The table below lists the change in volume per atom, substitution energy and distance to the site's neighbours of 10 point defects in crystals that contain indium, all calculated with PET-OMat-S in UPET.

| crystal | crystal structure | defect | change in volume (%) | substitution energy (eV) | mean distance to neighbours (Å) |
|---|---|---|---|---|---|
| In3Sb2As | Imm2 | Se-doped, cell of 30 atoms | 1.07 | −0.5 | 2.8312 |
| Ac3In | P6_3/mmc | Ba-doped, cell of 24 atoms | 1.02 | 0.2 | 3.8758 |
| In5As2P3 | Imm2 | Sn-doped, cell of 30 atoms | 0.44 | 0.5 | 2.6243 |
| InBP2 | P-4m2 | Sn-doped, cell of 32 atoms | 0.19 | 0.6 | 2.5244 |
| In2SbP | P3m1 | Si-doped, +0.5% biaxial strain in the (0001) plane, cell of 36 atoms | −0.63 | 0.7 | 2.5784 |
| Zr2InN | P6_3/mmc | P-doped, cell of 32 atoms | 2.99 | 1.7 | 2.4534 |
| GaIn2N3 | P3m1 | Pb-doped, cell of 36 atoms | 1.00 | 1.9 | 2.2148 |
| Sc5InN6 | P2/m | Mg-doped, cell of 24 atoms | −0.21 | 3.1 | 2.3066 |
| Al2GaInN4 | P-42m | Zn-doped, cell of 32 atoms | 1.32 | 3.5 | 2.0719 |
| InGaZnO4 | R3m | Ir-doped, cell of 28 atoms | 1.79 | 5.8 | 2.0546 |

Next, compare distance to the site's neighbours and substitution energy. In this table, a larger distance to the site's neighbours usually goes along with a lower substitution energy. Looking closely, Ba-doped Ac3In and Se-doped In3Sb2As do not fit the pattern. The distance to the site's neighbours is 3.8758 Å for Ba-doped Ac3In and 2.8312 Å for Se-doped In3Sb2As, while the substitution energy is 0.2 eV for Ba-doped Ac3In and −0.5 eV for Se-doped In3Sb2As, so the substitution energy of Ba-doped Ac3In is higher.